Listed below are the Debye temperature, band gap, Poisson's ratio and shear modulus of 10 crystals of four elements, as calculated using r2SCAN and the unnamed code.

| crystal | structure | elastic Debye temperature (K) | band gap (eV) | Poisson's ratio | shear modulus (GPa) |
|---|---|---|---|---|---|
| Sc2AlBiO6 | R3 | 504.4 | 2.91 | 0.32 | 70.2 |
| ScAl2InN4 | Pmmm | 810.1 | 2.52 | 0.22 | 155.3 |
| BaTi2PbO6 | Fm-3m | 561.7 | 2.21 | 0.25 | 110.8 |
| LuGaIn2O6 | P-6m2 | 405.9 | 2.08 | 0.34 | 59.7 |
| Sc4Pd3PtSb4 | P-43m | 314.9 | 0.22 | 0.30 | 52.9 |
| AlAgPtRu | F-43m | 300.1 | 0.00 | 0.37 | 58.3 |
| AgPtW3Mo3 | Pmmm | 362.1 | 0.00 | 0.32 | 111.9 |
| GeSnPb2Se4 | P4/mmm | 236.8 | 0.00 | 0.25 | 32.6 |
| TaNbRuW | F-43m | 378.7 | 0.00 | 0.30 | 119.1 |
| HfPtRuSi2 | I-4m2 | 390.7 | 0.00 | 0.30 | 97.8 |

For the 3 crystals that contain oxygen, the mean band gap amounts to 2.40 eV. The remaining crystals average 0.39 eV. In general, a higher Debye temperature is accompanied by a larger band gap. One departure from the trend involves HfPtRuSi2 and Sc4Pd3PtSb4: HfPtRuSi2 has the higher Debye temperature of the two (390.7 K versus 314.9 K) but the smaller band gap (0.00 eV versus 0.22 eV).